# Crystals that contain indium: calculated transverse speed of sound and maximum zone-centre phonon frequency without LO shift

We calculated the transverse speed of sound and maximum zone-centre phonon frequency without LO shift of 8 crystals that contain indium with PBE in SIESTA. The results are collected in the table below.

```json
[
  {"crystal": "ScInO3", "structure": "R32", "transverse speed of sound (km/s)": 3.5, "max. phonon at Γ, no LO shift (cm⁻¹)": 591.28},
  {"crystal": "ScInN2", "structure": "P3m1", "transverse speed of sound (km/s)": 3.0, "max. phonon at Γ, no LO shift (cm⁻¹)": 545.44},
  {"crystal": "Sc2InN3", "structure": "Immm", "transverse speed of sound (km/s)": 4.6, "max. phonon at Γ, no LO shift (cm⁻¹)": 530.06},
  {"crystal": "ScInN2", "structure": "P4/mmm", "transverse speed of sound (km/s)": 4.2, "max. phonon at Γ, no LO shift (cm⁻¹)": 490.15},
  {"crystal": "Ga3InSb2As2", "structure": "Amm2", "transverse speed of sound (km/s)": 2.4, "max. phonon at Γ, no LO shift (cm⁻¹)": 222.24},
  {"crystal": "InAu2Pd", "structure": "Pmmm", "transverse speed of sound (km/s)": 1.5, "max. phonon at Γ, no LO shift (cm⁻¹)": 161.10},
  {"crystal": "InAg2Sn", "structure": "Cmmm", "transverse speed of sound (km/s)": 0.8, "max. phonon at Γ, no LO shift (cm⁻¹)": 148.02},
  {"crystal": "In2Pt", "structure": "antifluorite", "transverse speed of sound (km/s)": 1.6, "max. phonon at Γ, no LO shift (cm⁻¹)": 131.70}
]
```

Among these crystals, the transverse speed of sound ranges from 0.8 km/s for InAg2Sn to 4.6 km/s for Sc2InN3. When the crystals are compared by transverse speed of sound, those with a higher transverse speed of sound mostly also have a higher maximum zone-centre phonon frequency without LO shift. Compare Sc2InN3 and ScInO3. Sc2InN3 has the higher transverse speed of sound, 4.6 km/s against 3.5 km/s. Its maximum zone-centre phonon frequency without LO shift, however, is lower: 530.06 cm⁻¹ against 591.28 cm⁻¹.